Computed mean nearest-neighbour distance and formation energy for crystals that contain aluminium

The mean nearest-neighbour distance and formation energy of 8 crystals that contain aluminium are given below. Each value is a calculated result. The calculations used PBEsol+D3 in GPAW 26.7.0.

```
crystal,structure,mean nearest-neighbour distance (Å),formation energy (eV/atom)
Al4Sb3As,Amm2,2.5579,-0.16
AlGaInAs3,P3m1,2.4772,-0.28
AlGa2As3,Cc,2.4452,-0.34
Al2Ga4As5P,P1,2.4123,-0.35
Al6AsP5,P3m1,2.3704,-0.54
SrAl2P2,P6_3/mmc,2.5464,-0.75
AlO,I4/mmm,1.9262,-2.36
Al2O3,R-3c,1.8625,-3.13
```

The mean nearest-neighbour distance ranges from 1.8625 Å to 2.5579 Å. The low end is Al2O3. The high end is Al4Sb3As. The mean nearest-neighbour distance mostly grows with the formation energy. A few crystals may break this pattern. AlGa2As3 and SrAl2P2 go against this tendency. AlGa2As3 has the higher formation energy, -0.34 eV/atom against -0.75 eV/atom. Yet its mean nearest-neighbour distance is smaller, 2.4452 Å against 2.5464 Å.